This table holds the band gaps that I calculated for 6 crystals of space group P6_3/mmc that contain oxygen. The calculations were done with revPBE in Quantum ESPRESSO 7.5. All structures used here had first been relaxed with PBE. Unlike the other values, the mean atomic mass follows from the formula alone.

```
crystal   band gap (eV)  mean atomic mass (u)
PbBiO2            0.000                   112
Zn2Ga2O5          1.226                    39
Zn2Al2O5          2.184                    29
Sc2Zn2O5          2.669                    33
AuPbO2            0.000                   109
Zn2In2O5          0.907                    49
```

- Crystals with a higher mean atomic mass mostly have a smaller band gap.
- Sc2Zn2O5 and Zn2Al2O5 are an exception. Sc2Zn2O5 has the higher mean atomic mass (33 u against 29 u). Yet its band gap is larger, at 2.669 eV against 2.184 eV.
- Down the group, the band gap drops from one member to the next: Zn2Al2O5 2.184 eV, Zn2Ga2O5 1.226 eV, Zn2In2O5 0.907 eV.